Calculated density and mean nearest-neighbour distance of crystals that contain magnesium

We calculated the density and mean nearest-neighbour distance of 6 crystals that contain magnesium with HSE12 in VASP and list the results below.

```
crystal,density (g/cm³),mean nearest-neighbour distance (Å)
MgSiAs2 (I-42d),3.6,2.41
MgGeAsP (I2_12_12_1),3.7,2.41
Mg2SiSnAs4 (I-4),4.1,2.45
Mg2Ge2SbAs2P (C2),4.1,2.44
MgGeSbAs (I2_12_12_1),4.4,2.54
MgSnAs2 (I-42d),4.4,2.61
```

Crystals with a larger mean nearest-neighbour distance tend to have a higher density as well.

The calculations leave open whether each of these crystals can be made, and several exist only as theoretical structures.